Mean nearest-neighbour distance and density of crystals of space group Amm2 that contain silicon

Here we list mean nearest-neighbour distance and density for 16 crystals of space group Amm2 that contain silicon. The calculations used PBEsol and were run in VASP. Note on mean atomic mass: it is derived from the formula alone.

| crystal | mean nearest-neighbour distance (Å) | mean atomic mass (u) | density (g/cm³) |
|---|---|---|---|
| TiSi3C4 | 1.904 | 23 | 3.41 |
| TiNiSi4 | 2.452 | 36 | 4.63 |
| WSiO5 | 1.815 | 42 | 6.04 |
| Zr2TiMoSi8 | 2.525 | 46 | 5.06 |
| HfTiV2Si8 | 2.475 | 46 | 5.53 |
| CoNiSi | 2.261 | 49 | 7.40 |
| Co3NiSi2 | 2.271 | 49 | 7.74 |
| Co4Si3Ge | 2.332 | 49 | 7.23 |
| HfTiSi4 | 2.519 | 56 | 6.28 |
| TaVSi4 | 2.484 | 57 | 6.91 |
| Co3Pd2RuSi3 | 2.308 | 64 | 8.78 |
| Ni2PtSi3Ge3 | 2.444 | 68 | 7.73 |
| Zr2VRu3Si3 | 2.504 | 69 | 7.73 |
| La2AgSi3Ge3 | 2.580 | 76 | 6.05 |
| HfTaSi4 | 2.538 | 79 | 8.56 |
| PdPt3Si4 | 2.431 | 100 | 11.71 |

PdPt3Si4 has the highest density in the table, 11.71 g/cm³. TiSi3C4 has the lowest density, 3.41 g/cm³. As a rule of thumb, a higher density comes with a higher mean atomic mass in this table. Some crystals do not follow it. Co3NiSi2 is an exception. Its density is higher than that of La2AgSi3Ge3 (7.74 g/cm³ against 6.05 g/cm³). Yet its mean atomic mass is lower: 49 u against 76 u. La2AgSi3Ge3 has heavier atoms than Co3NiSi2, but a lower density. The atoms in La2AgSi3Ge3 are spread over more space: 20.968 Å³ per atom, compared with 10.432 Å³. That accounts for the difference. For the 5 crystals that contain titanium, the density averages 4.98 g/cm³. For the remaining crystals it averages 7.81 g/cm³.